Calculated with PBE in VASP, the longitudinal speed of sound and elastic constant C33 of 12 crystals of space group R3m that contain phosphorus are collected in the table below.

| crystal | longitudinal speed of sound (km/s) | C33 (GPa) |
|---|---|---|
| B4SbAsP2 | 8.079 | 334.13 |
| Al5As2P3 | 6.862 | 152.24 |
| Ga2AsP | 5.299 | 144.83 |
| Al4SbAsP2 | 6.101 | 138.53 |
| Al4SbAs2P | 5.722 | 131.77 |
| Ga4SbAsP2 | 4.843 | 128.97 |
| AlGaSbP | 5.163 | 126.41 |
| Al4Sb2AsP | 5.348 | 121.38 |
| Al2In3As4P | 4.628 | 114.70 |
| In5AsP4 | 4.515 | 110.11 |
| In4SbAsP2 | 4.004 | 94.87 |
| KScPBr | 4.380 | 58.47 |

The highest longitudinal speed of sound in the table belongs to B4SbAsP2 (8.079 km/s), the lowest to In4SbAsP2 (4.004 km/s). As a general tendency, a higher elastic constant C33 goes with a higher longitudinal speed of sound in this table.

Against the tendency, Ga2AsP shows a higher elastic constant C33 than Al4SbAs2P (144.83 GPa vs. 131.77 GPa), while its longitudinal speed of sound is lower (5.299 km/s vs. 5.722 km/s). Each step in B4SbAsP2 8.079 km/s, Al4SbAsP2 6.101 km/s, Ga4SbAsP2 4.843 km/s, In4SbAsP2 4.004 km/s swaps one element for a heavier member of the same group, and each step lowers the longitudinal speed of sound.